### Point defects in crystals that contain scandium compared by distance to the site's neighbours and change in volume per atom

Below are 6 point defects in crystals that contain scandium with their distance to the site's neighbours and change in volume per atom, all computed with PET-OMat-S using UPET.

| crystal | crystal structure | defect | mean distance to neighbours (Å) | change in volume (%) |
|---|---|---|---|---|
| Sc3In2N5 | C2/m | Zr-doped, cell of 30 atoms | 2.26 | -0.293 |
| Sc5Co4Ni | P4/mmm | Zn-doped, cell of 40 atoms | 2.78 | 1.160 |
| Sc4InN5 | R-3m | 25% Zr | 2.28 | 1.230 |
| Sc2AlGaO6 | R3 | Sn-doped, cell of 40 atoms | 2.09 | 1.377 |
| ScAl5N6 | C2/m | P-doped, cell of 36 atoms | 2.29 | 5.544 |
| YScIn2N4 | R3m | 25% O | 2.54 | 10.281 |

The table shows no clear relation between distance to the site's neighbours and change in volume per atom. With almost equal distances to the site's neighbours, 2.28 Å for Sc4InN5 with 25% Zr and 2.29 Å for P-doped ScAl5N6, the two crystals still differ clearly in change in volume per atom: 1.230 % against 5.544 %.